# Calculated density, minimum optical phonon frequency and maximum zone-centre phonon frequency without LO shift of crystals that contain scandium

The table contains 15 crystals that contain scandium. For each crystal it shows the density, minimum optical phonon frequency and maximum zone-centre phonon frequency without LO shift, calculated with PBE in Quantum ESPRESSO 7.5.

| crystal | structure | density (g/cm³) | min. optical phonon at Γ (cm⁻¹) | max. phonon at Γ, no LO shift (cm⁻¹) |
|---|---|---|---|---|
| ScAlN2 | R-3m | 4.154 | 205.1 | 668.33 |
| LiScF4 | R-3m | 3.085 | -154.7 | 477.55 |
| YSc4N5 | I4/m | 4.623 | 174.8 | 553.51 |
| ScInSn | half-Heusler | 5.569 | 99.2 | 155.26 |
| Sc2GaInSe6 | P-3m1 | 4.673 | 27.4 | 307.44 |
| Sc2CdS4 | I-4 | 2.857 | 68.4 | 339.64 |
| ScBe2N2Cl | P-6m2 | 3.284 | 24.0 | 816.97 |
| LuSc3N | Pm-3m | 5.483 | 145.0 | 300.60 |
| Sc4AlN5 | C2/m | 4.212 | 190.1 | 640.26 |
| ScInO3 | R3c | 5.490 | 133.1 | 607.91 |
| ScF3 | Fm-3m | 4.427 | -214.5 | 426.08 |
| NaScF4 | R-3m | 3.138 | 112.5 | 465.74 |
| ScGaInN3 | P3m1 | 6.592 | 101.3 | 600.99 |
| YSc2N3 | C2/m | 4.860 | 148.0 | 600.39 |
| ScGaN2 | P4/mmm | 5.494 | 72.5 | 520.70 |

The density is highest for ScGaInN3, at 6.592 g/cm³, and lowest for Sc2CdS4, at 2.857 g/cm³. The minimum optical phonon frequency does not follow the density in any clear way for these crystals. Compare LiScF4 and NaScF4. Their densities are close, 3.085 g/cm³ against 3.138 g/cm³. Their minimum optical phonon frequencies are not: -154.7 cm⁻¹ against 112.5 cm⁻¹. The 4 crystals that contain indium have a mean density of 5.581 g/cm³. The mean for the other crystals is 4.147 g/cm³. When a phonon frequency in the table is negative, read it as imaginary. A structure with imaginary frequencies is not stable in the form in which it was computed.